Maximum shift of a host atom, defect formation energy and outward shift of the neighbours across point defects in crystals that contain palladium

The table below lists the maximum shift of a host atom, defect formation energy and outward shift of the neighbours of 8 point defects in crystals that contain palladium, all calculated with PET-MAD-S 1.6 in UPET.

```json
[
  {"crystal": "PdPt", "crystal structure": "P4/mmm", "defect": "Pd-on-Pt antisite, −0.5% biaxial strain in the (001) plane, cell of 32 atoms", "max. shift of a host atom (Å)": 0.016, "defect formation energy (eV)": -0.121, "mean outward shift of neighbours (Å)": 0.0},
  {"crystal": "LiPd", "crystal structure": "WC type", "defect": "Pd vacancy, cell of 35 atoms", "max. shift of a host atom (Å)": 0.051, "defect formation energy (eV)": 0.897, "mean outward shift of neighbours (Å)": 0.0},
  {"crystal": "Pd4Pt", "crystal structure": "R-3m", "defect": "Pt-on-Pd antisite (next to 9 Pd and 3 Pt), cell of 35 atoms", "max. shift of a host atom (Å)": 0.011, "defect formation energy (eV)": 0.059, "mean outward shift of neighbours (Å)": 0.0},
  {"crystal": "TlPd5As", "crystal structure": "P4/mmm", "defect": "Tl vacancy, cell of 27 atoms", "max. shift of a host atom (Å)": 0.058, "defect formation energy (eV)": 2.464, "mean outward shift of neighbours (Å)": 0.0},
  {"crystal": "NaPd3O4", "crystal structure": "Pm-3n", "defect": "Pd vacancy, cell of 31 atoms", "max. shift of a host atom (Å)": 0.087, "defect formation energy (eV)": 3.256, "mean outward shift of neighbours (Å)": 0.1},
  {"crystal": "Pd2Si", "crystal structure": "P-62m", "defect": "Si vacancy (site 1 of 2), cell of 26 atoms", "max. shift of a host atom (Å)": 0.310, "defect formation energy (eV)": 1.919, "mean outward shift of neighbours (Å)": 0.1},
  {"crystal": "In2Pd3PCl", "crystal structure": "R3m", "defect": "Cl vacancy, cell of 27 atoms", "max. shift of a host atom (Å)": 0.232, "defect formation energy (eV)": 1.902, "mean outward shift of neighbours (Å)": -0.1},
  {"crystal": "PdBi", "crystal structure": "NiAs type", "defect": "Bi vacancy, cell of 31 atoms", "max. shift of a host atom (Å)": 0.075, "defect formation energy (eV)": 1.161, "mean outward shift of neighbours (Å)": 0.1}
]
```

Of all the entries, the Pt-on-Pd antisite in Pd4Pt has the smallest maximum shift of a host atom (0.011 Å), while the Si vacancy in Pd2Si has the largest (0.310 Å). There is a general tendency for the maximum shift of a host atom to be larger when the defect formation energy is higher, but it is a tendency, not a strict rule. The Tl vacancy in TlPd5As and the Cl vacancy in In2Pd3PCl go against the trend. The defect formation energy is higher for the Tl vacancy in TlPd5As (2.464 eV versus 1.902 eV), but the maximum shift of a host atom of the Tl vacancy in TlPd5As (0.058 Å) is smaller than that of the Cl vacancy in In2Pd3PCl (0.232 Å). Another exception: the Pd vacancy in NaPd3O4 has a higher defect formation energy than the Si vacancy in Pd2Si (3.256 eV against 1.919 eV), but its maximum shift of a host atom is smaller, 0.087 Å compared with 0.310 Å. Note on conventions: neutral defects only, and energies relative to the pure elements as the source or sink of atoms.